We calculated the densities of states near the Fermi level of 20 crystals that contain copper with PBEsol in FLEUR. The results are collected in the table below. The column with the mean atomic mass was not calculated. It is obtained from the formula of each crystal.

```
crystal	DOS within 0.2 eV of the Fermi level (states/eV per atom)	mean atomic mass (u)
AlCuRu2 (Pmn2_1)	0.93	73.2
CoCu (Amm2)	0.81	61.2
Al2Ni2CuIr (P-4m2)	0.73	71.2
Cu4SnN4 (P-43m)	0.71	47.7
CoCuSnBi (P3m1)	0.62	112.5
Ni2CuSn (P-6m2)	0.56	74.9
Cu3Pd3Sb2 (I-4m2)	0.51	94.2
Al4CoCu (P4/mmm)	0.49	38.4
In2CuSn2 (I4/mmm)	0.42	106.1
InCu (R-3m)	0.40	89.2
In2CuSn2 (C2/c)	0.40	106.1
CuSn (P6/mmm)	0.40	91.1
AlCuAg (half-Heusler)	0.39	66.1
AlCuPt (Imma)	0.35	95.2
CuAg4AuSn4 (Pm)	0.32	116.7
ZnCu2P2 (I4/mmm)	0.31	50.9
Cu4Au (R-3m)	0.31	90.2
CuAg5Ge2 (Pmm2)	0.26	93.5
Al3NiCu (P3m1)	0.20	40.6
NaCuICl (P4/mmm)	0.12	62.2
```

Knowing the mean atomic mass of a crystal in this table does not tell us much about its density of states near the Fermi level. Among these crystals, the density of states near the Fermi level ranges from 0.12 states/eV per atom for NaCuICl to 0.93 states/eV per atom for AlCuRu2.